**Table of maximum atomic spin moment and electron affinity for single layers**

This entry gives the calculated maximum atomic spin moment and electron affinity for 7 single layers, obtained with WC in GPAW. Before these calculations, a relaxation with PBE fixed the crystal structures.

| crystal | max. spin moment of an atom (μB) | electron affinity (eV) |
|---|---|---|
| MnPtSe4 | 3.03 | 5.073 |
| CrSiTe3 | 2.88 | 4.512 |
| CrSiTeS2 | 2.79 | 4.642 |
| MnPtS4 | 2.92 | 5.573 |
| MnPtSe2S2 | 2.98 | 5.244 |
| VBiBr6 | 1.86 | 5.711 |
| CrSiS3 | 2.74 | 4.965 |

- Of all entries, VBiBr6 has the largest electron affinity (5.711 eV) and CrSiTe3 the smallest electron affinity (4.512 eV).
- The maximum atomic spin moment and the electron affinity show no clear relation in this table.
- The mean electron affinity is 4.706 eV for the 3 crystals that contain chromium and 5.400 eV for all other entries.